### Comparing maximum atomic spin moments among crystals that contain europium

The table below lists the calculated maximum atomic spin moments of 7 crystals that contain europium, obtained with r2SCAN in VASP. The geometries were taken from an earlier relaxation carried out with PBE. Note on the columns: the mean atomic mass is derived from the formula, not from the calculations.

```
crystal	mean atomic mass (u)	max. spin moment of an atom (μB)
LiEuO2 (R-3m)	47.72	5.91
EuAl2Si2 (P-3m1)	52.42	6.46
EuNi2As2 (I4/mmm)	83.84	6.44
EuGa4 (I4/mmm)	86.17	6.52
EuPbS2 (R-3m)	105.82	6.53
EuCu (CsCl type)	107.75	6.56
EuPbTe2 (R-3m)	153.59	6.58
```

Among these crystals, EuPbTe2 has the largest maximum atomic spin moment at 6.58 μB, while LiEuO2 has the smallest at 5.91 μB. There is a general trend for the maximum atomic spin moment to be larger where the mean atomic mass is higher. Still, there are departures from the trend, such as EuNi2As2 and EuAl2Si2. Here EuNi2As2 has the higher mean atomic mass, at 83.84 u against 52.42 u, while its maximum atomic spin moment is smaller, at 6.44 μB against 6.46 μB.